### Lattice parameter a, band gap and density across crystals of space group Fm-3m

The rows hold 8 crystals of space group Fm-3m. Their lattice parameter a, band gap and density are calculated values, obtained with PBEsol+U in SIESTA 5.4.2. The mean atomic mass is not a calculated result. It follows from the formula.

| crystal | a (Å) | band gap (eV) | mean atomic mass (u) | density (g/cm³) |
|---|---|---|---|---|
| Cs2KCrF6 | 8.93 | 3.64 | 47.1 | 4.4 |
| Ba2HfTiO6 | 8.16 | 2.67 | 59.7 | 7.3 |
| Ba2TiSnO6 | 8.15 | 2.57 | 53.7 | 6.6 |
| Ba2ZrTiO6 | 8.18 | 2.48 | 51.0 | 6.2 |
| SrCaTi2O6 | 7.80 | 2.26 | 31.9 | 4.5 |
| KLaTi2O6 | 7.83 | 2.12 | 37.0 | 5.1 |
| Sr2YFeO6 | 8.02 | 0.86 | 41.6 | 5.4 |
| Sr2LuFeO6 | 7.95 | 0.62 | 50.2 | 6.6 |

Crystals with a higher density tend to have a higher mean atomic mass. Compare KLaTi2O6 with Cs2KCrF6. The density is 5.1 g/cm³ for KLaTi2O6 and 4.4 g/cm³ for Cs2KCrF6. The mean atomic mass is 37.0 u and 47.1 u. So KLaTi2O6 has the higher density and yet the lower mean atomic mass. Cs2KCrF6 has heavier atoms than KLaTi2O6 and is still less dense. The larger volume per atom of Cs2KCrF6 accounts for this: 17.795 Å³ against 11.990 Å³. The density of Ba2HfTiO6 is the highest here, at 7.3 g/cm³. That of Cs2KCrF6 is the lowest, at 4.4 g/cm³. Whether each of these crystals can be made is not shown by such calculations. Some are purely hypothetical.